# Values of elastic constant C33, longitudinal speed of sound, density of states near the Fermi level and elastic constant C11 in crystals that contain germanium

Here we report calculated elastic constant C33, longitudinal speed of sound, density of states near the Fermi level and elastic constant C11 for 8 crystals that contain germanium. All values come from PBEsol calculations run in VASP 6.6.1.

| crystal | C33 (GPa) | longitudinal speed of sound (km/s) | DOS within 0.2 eV of the Fermi level (states/eV per atom) | C11 (GPa) |
|---|---|---|---|---|
| BaAlGe (I4_1md) | 114.33 | 4.3 | 0.658 | 69.3 |
| BaAlGe (P-6m2) | 69.45 | 4.5 | 0.565 | 108.6 |
| SrCuPdGe2 (I-4m2) | 132.09 | 4.3 | 0.471 | 149.9 |
| CaRh2Ge2 (I4/mmm) | 177.93 | 5.2 | 0.319 | 200.7 |
| SrCu2Ge2 (I4/mmm) | 137.93 | 4.6 | 0.313 | 163.6 |
| ZrNiGe (P6_3mc) | 232.68 | 5.9 | 0.267 | 282.4 |
| HfNiGe (P6_3mc) | 247.76 | 5.0 | 0.246 | 294.8 |
| Ge2Sn (I4_1/amd) | 88.95 | 4.3 | 0.085 | 102.4 |

The elastic constant C11 and the longitudinal speed of sound largely go together in this set: a higher elastic constant C11 usually comes with a higher longitudinal speed of sound. The trend does not hold for SrCuPdGe2 and BaAlGe (P-6m2). Although the elastic constant C11 of SrCuPdGe2 is higher (149.9 GPa versus 108.6 GPa), its longitudinal speed of sound (4.3 km/s) is lower than that of BaAlGe (P-6m2) (4.5 km/s).